### Crystals of three elements: formation energies

This table covers formation energies for 14 crystals of three elements. The numbers come from calculations. They were run in VASP with r2SCAN. One column is not computed: the mean atomic mass. It is taken from the formula.

```
crystal          structure  mean atomic mass (u)  formation energy (eV/atom)
Li2BrCl              Fd-3m                    32                     -1.9552
CdSiBi2              I-42d                   140                      0.2024
Pd3PtS4               Fmmm                    80                     -0.4931
Nb6InSn              P-4m2                    99                     -0.1363
SiPbO3    cubic perovskite                    57                     -2.0008
TaAl10W               P312                    53                     -0.1935
TaSiGe              P3_212                    94                     -0.2951
SiGe5Pb4              Imm2                   122                      0.2366
CsCd4As3              R-3m                   101                     -0.3499
Sn4Se5S3                Cm                    80                     -0.4421
YMgAu                P-62m                   103                     -0.4801
V2Mn2O7               C2/m                    29                     -2.4620
TlAgTe               P-6m2                   147                     -0.2389
ZrTiN2               P-6m2                    42                     -1.8395
```

Compare the formation energy with the mean atomic mass. Crystals with a higher formation energy mostly have a higher mean atomic mass too. This is a tendency, not a rule. An exception is TaAl10W compared with YMgAu. Its formation energy is higher: -0.1935 eV/atom versus -0.4801 eV/atom. Its mean atomic mass is lower: 53 u versus 103 u. SiGe5Pb4 has the highest formation energy in the table, at 0.2366 eV/atom. V2Mn2O7 has the lowest, at -2.4620 eV/atom.